For 11 crystals that contain arsenic I calculated the mean nearest-neighbour distance, bulk modulus, density and Young's modulus with PET-OMat-S, running the calculations in UPET 0.3.1. The results are in the table that follows.

| crystal | structure | mean nearest-neighbour distance (Å) | bulk modulus (GPa) | density (g/cm³) | Young's modulus (GPa) |
|---|---|---|---|---|---|
| Ga3InSb3As | Cm | 2.6242 | 43.9 | 5.3 | 65.3 |
| Al2Ga2InAs5 | R3m | 2.5010 | 59.4 | 4.6 | 87.2 |
| NaTiAs | P4/nmm | 2.7686 | 40.8 | 3.8 | 51.9 |
| B3SbAsP | Imm2 | 2.0814 | 122.1 | 4.9 | 244.1 |
| AlGa2As3 | Cc | 2.4845 | 61.9 | 4.6 | 97.5 |
| Al3In2AsP4 | Imm2 | 2.4279 | 69.7 | 3.6 | 97.8 |
| Al3Ga2As2P3 | Cm | 2.4025 | 72.6 | 3.5 | 109.7 |
| AlIn6As5N2 | Cm | 2.3780 | 60.9 | 5.5 | 76.8 |
| GaIn7Sb7As | R3m | 2.8019 | 38.8 | 5.4 | 44.7 |
| NiRhBiAs | P3m1 | 2.5686 | 114.4 | 10.2 | 62.2 |
| NbMoAs4 | P2/m | 2.6040 | 117.5 | 7.6 | 190.1 |

On the whole, the mean nearest-neighbour distance is smaller where the Young's modulus is higher, though not in every case. NbMoAs4 and AlIn6As5N2 go against this: with 190.1 GPa against 76.8 GPa, NbMoAs4 has the higher Young's modulus, while its mean nearest-neighbour distance (2.6040 Å) is larger than that of AlIn6As5N2 (2.3780 Å).